The table lists the band gaps of 12 crystals of space group Cm, as calculated with PBE0@PBE in GPAW. The geometries used here were obtained from an earlier relaxation with PBEsol. The mean atomic mass was obtained from the formula, not from the calculations.

```
crystal,band gap (eV),mean atomic mass (u)
TaNb3O10,4.2,44
MgZnSe2,3.6,62
CsRb3Pd2C4,3.3,65
Al2AsP,3.1,40
AlGa5P6,2.9,47
Mg2GeSnO6,2.8,34
Al6As5P,2.7,47
Al2GaAsP2,2.7,43
ZnCdSe2,2.5,84
Mg3Cd3Se2S4,2.1,58
Mg3Pb3Se2S4,2.0,82
Si5Ge3,1.6,45
```

Within this set, the band gap and the mean atomic mass vary without a clear connection. Of the listed crystals, TaNb3O10 has the largest band gap, at 4.2 eV, and Si5Ge3 the smallest, at 1.6 eV.